Point defects in crystals that contain lanthanum: calculated maximum gap near the Fermi level and maximum atomic spin moment

The table lists the maximum gap near the Fermi level and maximum atomic spin moment of 15 point defects in crystals that contain lanthanum, calculated with r2SCAN in the unnamed plane-wave code. Before these calculations, all structures had been relaxed with PBEsol.

\begin{tabular}{lrrrr}
\hline
crystal & crystal structure & defect & max. gap near the Fermi level (eV) & max. spin moment of an atom (μB) \\
\hline
Ba2LaTaO6 & R-3 & Sn-doped, cell of 40 atoms & 4.1 & 0.11 \\
Sr2LaRuO6 & R-3 & O vacancy, cell of 29 atoms & 0.4 & 1.33 \\
RbLaS2 & R-3m & Rb vacancy, cell of 27 atoms & 3.1 & 0.08 \\
CsLaS2 & R-3m & Cs vacancy, +2\% biaxial strain in the (0001) plane, cell of 27 atoms & 3.0 & 0.09 \\
LaScO3 & Pnma & La vacancy, cell of 39 atoms & 4.4 & 0.43 \\
LaAlO3 & R-3c & Zr-doped, cell of 40 atoms & 3.2 & 0.37 \\
La2TiBiO6 & R3 & Zr-doped, cell of 40 atoms & 1.5 & 0.11 \\
La2Ti2O7 & Cmc2\_1 & 7.14\% N & 1.1 & 0.59 \\
LaSc2RuO6 & R3 & N-doped, cell of 40 atoms & 0.7 & 0.90 \\
LaFeBi2O6 & R3 & Bi vacancy (3-fold site), cell of 29 atoms & 0.8 & 3.89 \\
LaLuY2O6 & Pm & Hf-doped, cell of 30 atoms & 3.5 & 0.07 \\
La2O3 & C2/m & N-doped, −4.5\% biaxial strain in the (11-20) plane, cell of 25 atoms & 1.8 & 0.75 \\
La5YO9 & Cm & P-doped, cell of 30 atoms & 2.3 & 0.47 \\
Ba2LaNbO6 & C2/m & Ti-doped, cell of 40 atoms & 2.8 & 0.49 \\
La2SeO2 & P-3m1 & Eu-doped, cell of 30 atoms & 2.7 & 6.09 \\
\hline
\end{tabular}

Most crystals with a larger maximum gap near the Fermi level show a smaller maximum atomic spin moment, although the pattern is not strict. Compare the La vacancy in LaScO3 and the Rb vacancy in RbLaS2: the maximum gap near the Fermi level is 4.4 eV for the La vacancy in LaScO3 and 3.1 eV for the Rb vacancy in RbLaS2, yet the maximum atomic spin moment of the La vacancy in LaScO3, 0.43 μB, is larger than that of the Rb vacancy in RbLaS2, 0.08 μB. The maximum gap near the Fermi level ranges from 0.4 eV for the O vacancy in Sr2LaRuO6 to 4.4 eV for the La vacancy in LaScO3.